### Crystals of space group P2: minimum optical phonon frequency, density and Poisson's ratio

For 13 crystals of space group P2, the table gives the minimum optical phonon frequency, density and Poisson's ratio as calculated with SevenNet-0 in SevenNet.

| crystal | min. optical phonon at Γ (cm⁻¹) | density (g/cm³) | Poisson's ratio |
|---|---|---|---|
| W5Mo3 | 57.94 | 15.511 | 0.459 |
| InCuW2O8 | 63.25 | 7.630 | 0.361 |
| AlCuW2O8 | 87.44 | 7.439 | 0.372 |
| CdCuW2O8 | 65.84 | 7.385 | 0.335 |
| SiSn2PbO8 | 105.07 | 7.155 | 0.345 |
| HfSiSn2O8 | 129.47 | 7.074 | 0.315 |
| Zr3HfO8 | 104.78 | 6.261 | 0.320 |
| SiGeSn2O8 | 139.97 | 6.199 | 0.295 |
| HfTiMo2Si8 | 71.69 | 6.162 | 0.364 |
| Sc2TaNbO8 | 107.84 | 5.652 | 0.336 |
| SnCO4 | 30.42 | 4.781 | 0.337 |
| GeCO4 | 71.36 | 3.886 | 0.243 |
| SiCO4 | 89.56 | 2.903 | 0.203 |

On the whole, the crystals with the higher Poisson's ratio also have the higher density. The tendency fails for HfTiMo2Si8 against CdCuW2O8: the Poisson's ratio of HfTiMo2Si8 is higher (0.364 versus 0.335), and still its density is lower (6.162 g/cm³ versus 7.385 g/cm³). Splitting the table, we find a mean density of 9.491 g/cm³ among the 4 crystals that contain tungsten and 5.564 g/cm³ among the remaining ones.